**Calculated band gaps of crystals of space group P-4m2**

Below are 8 crystals of space group P-4m2 with their band gaps, as calculated in VASP with HSE06. Before these calculations, all structures were relaxed with PBEsol. Keep in mind that the mean atomic mass is worked out from the formula alone.

```
crystal      mean atomic mass (u)  band gap (eV)
In3AgSb2Te2                118.88          0.496
NaTiCuN2                    32.48          2.073
RbTiCuP2                    51.77          1.349
Hf3SnO8                     65.18          4.085
AlB3P4                      22.91          1.127
Al2SbAs                     62.66          1.407
Cd2SeS                      83.96          1.825
SiSnC2                      42.70          1.901
```

Hf3SnO8 comes out with the largest band gap, at 4.085 eV, while In3AgSb2Te2 has the smallest band gap, at 0.496 eV. For these crystals, knowing the band gap tells you little about the mean atomic mass.